Ionisation energy, mean nearest-neighbour distance, minimum direct gap and surface energy for a set of films that contain aluminium

This table collects calculated ionisation energy, mean nearest-neighbour distance, minimum direct gap and surface energy for 8 films that contain aluminium. The calculations were carried out in VASP with LDA.

| crystal | crystal structure | film | ionisation energy (eV) | mean nearest-neighbour distance (Å) | minimum direct gap (eV) | surface energy (J/m²) |
|---|---|---|---|---|---|---|
| AlGaO3(001) | C2/m | 11.0 Å | 7.1 | 1.83 | 1.727 | 2.4 |
| TaAlO4(100) | I-4m2 | 5.7 Å | 6.3 | 1.84 | 1.897 | 1.4 |
| Al2GaInO6(10-10) | P-3m1 | 5.4 Å | 6.6 | 1.85 | 1.759 | 1.2 |
| Al3AsP2(100) | Imm2 | 3.9 Å | 6.1 | 2.30 | 2.237 | 0.8 |
| AlGa2P3(11-20) | P3m1 | 5.7 Å | 5.7 | 2.32 | 0.525 | 1.1 |
| AlInS3(10-10) | P6_3/mmc | 6.8 Å | 6.1 | 2.36 | 0.954 | 0.4 |
| Al2Ga2InAs5(11-20) | R3m | 4.0 Å | 5.5 | 2.40 | 1.799 | 0.6 |
| AlAs(110) | zinc blende | 8.1 Å | 5.6 | 2.42 | 1.561 | 0.9 |

Of the crystals in the table, AlGaO3(001) has the highest ionisation energy (7.1 eV) and Al2Ga2InAs5(11-20) has the lowest ionisation energy (5.5 eV). On the whole, crystals with a higher ionisation energy have a smaller mean nearest-neighbour distance, although the pattern is not perfect. One exception concerns Al2GaInO6(10-10) and TaAlO4(100). The ionisation energy is higher for Al2GaInO6(10-10) (6.6 eV) than for TaAlO4(100) (6.3 eV), while the mean nearest-neighbour distance of Al2GaInO6(10-10), at 1.85 Å, is larger than that of TaAlO4(100), at 1.84 Å. The 3 crystals that contain oxygen have a mean ionisation energy of 6.7 eV, whereas the others have a mean of 5.8 eV.